## Calculated effective electron mass, density, mean nearest-neighbour distance and effective hole mass for crystals that contain hafnium

Listed below are 8 crystals that contain hafnium with their effective electron mass, density, mean nearest-neighbour distance and effective hole mass, as calculated with PBEsol in VASP.

```
crystal	structure	electron mass (mₑ)	density (g/cm³)	mean nearest-neighbour distance (Å)	hole mass (mₑ)
Hf2SeN2	P-3m1	0.4	10.55	2.2644	0.38
Hf3TiNi4Sn4	P-43m	0.6	9.95	2.5870	0.65
HfTiPb2O6	Imm2	0.8	9.33	2.0413	0.49
ScHf2AuO6	Pmm2	0.4	8.45	2.0115	1.86
ZrHfSnPbO6	F-43m	0.3	8.22	2.2242	0.42
HfTiO4	R-3m	1.0	8.16	2.0881	0.63
SrHfO3	I4/mcm	0.6	7.76	2.1704	2.25
HfSiO4	P2_1/c	1.3	7.55	1.8263	2.03
```

The density ranged from 7.55 g/cm³ for HfSiO4 to 10.55 g/cm³ for Hf2SeN2. The table showed a tendency for crystals of larger effective hole mass to have a lower density. An exception was Hf3TiNi4Sn4: its effective hole mass of 0.65 mₑ was larger than the 0.42 mₑ of ZrHfSnPbO6, yet its density, 9.95 g/cm³, was higher than that of ZrHfSnPbO6, 8.22 g/cm³.